Crystals of space group C2/m and their volume per atom, density and formation energy

Below, 6 crystals of space group C2/m are listed together with their volume per atom, density and formation energy. All values were computed in Quantum ESPRESSO 7.5 with PBE.

```
crystal	volume per atom (Å³)	density (g/cm³)	formation energy (eV/atom)
Pt3Te2Se4	23.5	9.1	-0.3555
Zr2TiN3	11.3	6.6	-1.7006
NaCu7O4	14.0	5.3	-0.5163
Zr3Ti2VC6	11.4	6.0	-0.7802
Zr2Si3Pb	19.0	6.9	-0.4315
Sr4NbAsO8	15.2	5.0	-2.4971
```

Pt3Te2Se4 and Zr2TiN3 mark the two ends of the volume per atom range, at 23.5 Å³ and 11.3 Å³ respectively. Formation energy and volume per atom are positively correlated in this set: crystals whose formation energy is higher mostly have a larger volume per atom. Zr3Ti2VC6 and Sr4NbAsO8 run counter to this tendency. With -0.7802 eV/atom, Zr3Ti2VC6 has a higher formation energy than Sr4NbAsO8 with -2.4971 eV/atom, but a smaller volume per atom: 11.4 Å³ compared with 15.2 Å³. The densities given here are likely slightly too low, because PBE usually gives volumes slightly larger than measured.